In this example, 16 crystals of space group P6_3/mmc are compared. Their shear modulus and longitudinal speed of sound were calculated with PBEsol, using the unnamed code.

```
crystal,shear modulus (GPa),longitudinal speed of sound (km/s)
ThCd3,19.6,3.3
LaGaAu,37.2,3.6
Pt2Sn3,32.8,3.8
Y,26.1,4.0
YGaPt2,48.0,4.1
InCuO2,37.0,5.4
Ti2In,53.6,5.4
Ta2Al3Pt,114.8,5.4
Ni3Pd,69.9,5.5
Nb2SbC,81.2,5.9
Zr2RuC,81.8,6.1
ZnWN2,117.9,6.1
AlCuO2,83.1,7.6
Nb3AlC2,146.3,7.7
MoN,235.2,8.6
Nb3Al3C5,153.8,8.7
```

In general, the shear modulus tends to be higher where the longitudinal speed of sound is higher. This is a tendency, not a strict rule. An exception to this tendency is formed by Nb2SbC and Ta2Al3Pt. The longitudinal speed of sound of Nb2SbC is higher (5.9 km/s against 5.4 km/s), yet its shear modulus (81.2 GPa) is lower than that of Ta2Al3Pt (114.8 GPa). Of all crystals in the table, MoN has the highest shear modulus, 235.2 GPa, while ThCd3 has the lowest shear modulus, 19.6 GPa.